Calculated band gaps for crystals of space group Imma

This file holds band gaps for 7 crystals of space group Imma. The values come from r2SCAN calculations run in VASP. The crystal structures were relaxed with LDA before these calculations. The column for mean atomic mass is taken from the formula. No calculation was needed for it.

| crystal | mean atomic mass (u) | band gap (eV) |
|---|---|---|
| ZrSnS4 | 56.36 | 0.66 |
| MgZnCu | 51.08 | 0.00 |
| WMoO6 | 46.97 | 0.46 |
| MgSn2O4 | 46.53 | 1.00 |
| MgGe2O4 | 33.37 | 1.46 |
| LiNbFeO4 | 31.38 | 0.00 |
| LiNbMnO4 | 31.25 | 0.00 |

In this table, the band gap says little about the mean atomic mass. The 3 crystals that contain magnesium have a mean band gap of 0.82 eV. The others have a mean of 0.28 eV.